**Crystals of space group Pbcm: volume per atom and net spin moment per atom**

The table lists the volume per atom and net spin moment per atom of 12 crystals of space group Pbcm. The values were calculated with PBE in VASP.

```
crystal     volume per atom (Å³)  net moment per atom (μB)
Hf2MnGa2Si                  17.1                     0.000
HfAl2Ni2                    14.4                     0.000
Zr2AlFe                     18.1                     0.000
Hf2CrGa3                    17.0                     0.000
RbKVSb                      38.5                     0.000
SrGaCo                      21.1                     0.026
HfCr2Si2                    13.9                     0.185
VFeCoSi2                    11.8                     0.396
LaCrSb3                     25.9                     0.473
NbFe2Ge2                    13.9                     0.577
Ca3Mn2Ga2                   23.8                     0.940
Sr3Cr2Ge2                   27.8                     1.192
```

These crystals show no clear trend in the net spin moment per atom with the volume per atom. The 4 crystals that contain hafnium have a mean net spin moment per atom of 0.046 μB. The others have a mean of 0.450 μB.